## Computed lattice parameter a and elastic constant C33 across crystals of space group P-4m2 that contain sulfur

Set: 10 crystals of space group P-4m2 that contain sulfur. Quantities: lattice parameter a and elastic constant C33. Source: PET-MAD-S 1.6 calculations in UPET. Mean atomic mass is a property of the formula, not an output of the calculations.

| crystal | a (Å) | mean atomic mass (u) | C33 (GPa) |
|---|---|---|---|
| CuInS2 | 3.9395 | 61 | 86 |
| Mg4Te3S | 4.4268 | 64 | 50 |
| BeHgS2 | 3.7170 | 68 | 118 |
| HfSnS4 | 4.3197 | 71 | 68 |
| MgHgS2 | 4.1269 | 72 | 64 |
| Zn6Te5S | 4.2374 | 89 | 72 |
| Cd4TeSeS2 | 4.3225 | 90 | 61 |
| Cd6Te5S | 4.5558 | 112 | 50 |
| Hg4Te3S | 4.5427 | 152 | 50 |
| Hg6Te5S | 4.5736 | 156 | 50 |

Group 1: the 6 crystals that contain tellurium, mean elastic constant C33 56 GPa. Group 2: all others, mean elastic constant C33 84 GPa. A higher elastic constant C33 usually goes with a smaller lattice parameter a in this table. HfSnS4 goes against this. Its elastic constant C33 is higher than that of MgHgS2 (68 GPa against 64 GPa). Yet its lattice parameter a is larger (4.3197 Å against 4.1269 Å).